Results for yttrium-doped crystals: distance to the site's neighbours, substitution energy and change in volume per atom

Using SevenNet at the SevenNet-0 level, we calculated the distance to the site's neighbours, substitution energy and change in volume per atom of 16 yttrium-doped crystals. The table summarizes the results.

\begin{tabular}{lrrrrr}
\hline
crystal & crystal structure & defect & mean distance to neighbours (Å) & substitution energy (eV) & change in volume (\%) \\
\hline
HfO2 & P2\_1/c & Y-doped, cell of 24 atoms & 2.286 & 2.4 & 2.9 \\
Hf3GeO8 & P-43m & Y-doped, cell of 24 atoms & 2.364 & 2.2 & 4.1 \\
ZrHf3O8 & Pmm2 & Y-doped, cell of 24 atoms & 2.270 & 2.1 & 3.0 \\
ZrO2 & P2\_1/c & Y-doped, cell of 24 atoms & 2.299 & 1.8 & 2.4 \\
Ta & bcc & Y-doped, cell of 32 atoms & 3.007 & 1.8 & 1.5 \\
Zr3HfO8 & I-42m & Y-doped, cell of 24 atoms & 2.294 & 1.4 & 3.0 \\
ScFe2 & cubic Laves & Y-doped, cell of 24 atoms & 2.981 & 0.9 & 2.0 \\
La2O3 & Ia-3 & Y-doped, cell of 40 atoms & 2.346 & 0.0 & -1.1 \\
ScAl2 & cubic Laves & Y-doped, cell of 24 atoms & 3.221 & -0.1 & 1.6 \\
ScP & rock salt & Y-doped, cell of 32 atoms & 2.731 & -0.1 & 1.5 \\
Sr2Ca2SiGe & Pmn2\_1 & Y-doped, cell of 24 atoms & 2.993 & -0.2 & -0.5 \\
SrAl2Si2 & P-3m1 & Y-doped, cell of 30 atoms & 3.058 & -0.3 & -2.3 \\
SrPd2Ge2 & I4/mmm & Y-doped, cell of 25 atoms & 3.399 & -0.3 & -2.1 \\
SrTiO3 & P4/mmm & Y-doped, +1\% biaxial strain in the (001) plane, cell of 30 atoms & 2.728 & -0.4 & -1.3 \\
BaSnO3 & cubic perovskite & Y-doped, cell of 35 atoms & 2.833 & -0.5 & 0.4 \\
MgZn2O3 & Pmm2 & Y-doped, cell of 48 atoms & 2.161 & -0.9 & 2.6 \\
\hline
\end{tabular}

The highest substitution energy belongs to Y-doped HfO2 (2.4 eV), the lowest to Y-doped MgZn2O3 (-0.9 eV). Crystals with a higher substitution energy tend to have a larger change in volume per atom as well. Compared with Y-doped MgZn2O3, Y-doped La2O3 has a higher substitution energy, 0.0 eV against -0.9 eV, and nevertheless a smaller change in volume per atom, -1.1 % against 2.6 %. Averaged over the 4 crystals that contain hafnium, the substitution energy is 2.0 eV. The remaining crystals average 0.1 eV.

The defects considered carry no charge. Their energies are given for atoms exchanged with the pure elements.